This table gives calculated volume per atom, transverse speed of sound and shear modulus for 9 crystals of space group P-43m that contain tin. The method is PET-OMAD-S, and the calculations were done in UPET.

```
crystal      volume per atom (Å³)  transverse speed of sound (km/s)  shear modulus (GPa)
SnC7                        7.954                              6.00               190.62
Si3SnC4                    11.571                              5.67               144.89
ZrHf3Ni4Sn4                18.448                              2.65                70.33
Zr3TiNi4Sn4                18.226                              2.98                69.55
LuSc3Au4Sn4                22.434                              2.08                41.78
Lu3ScAu4Sn4                23.256                              1.92                40.20
Si3Ge4Sn                   22.857                              2.75                33.80
Ge7Sn                      24.218                              2.51                33.74
In7Au4Sn                   23.457                              1.17                13.74
```

Where the transverse speed of sound is higher, the volume per atom is mostly smaller. Not every crystal fits. Ge7Sn has the higher transverse speed of sound (2.51 km/s, against 1.92 km/s for Lu3ScAu4Sn4) but the larger volume per atom (24.218 Å³, against 23.256 Å³).